Transverse speed of sound and elastic constant C13 of elemental crystals, calculated values

The following table gives transverse speed of sound and elastic constant C13 for 8 elemental crystals. The values were obtained from MEAM calculations performed with LAMMPS 22 Jul 2025.

| crystal | transverse speed of sound (km/s) | C13 (GPa) |
|---|---|---|
| Si (P6_3/mmc) | 6.12 | -38 |
| Li (hcp) | 3.13 | 6 |
| Li (R-3m) | 3.16 | 6 |
| Mg (hcp) | 3.29 | 21 |
| C (P6_3/mmc) | 9.18 | 44 |
| Zr (P6/mmm) | 2.02 | 49 |
| Pd (hcp) | 2.10 | 140 |
| Pt (hcp) | 1.87 | 230 |

In terms of transverse speed of sound, C (9.18 km/s) and Pt (1.87 km/s) mark the two ends of the range. In general, the transverse speed of sound is lower where the elastic constant C13 is higher, although the trend is not strict. C and Li (hcp) run against this tendency. The elastic constant C13 of C is higher (44 GPa against 6 GPa), yet its transverse speed of sound is higher (9.18 km/s against 3.13 km/s).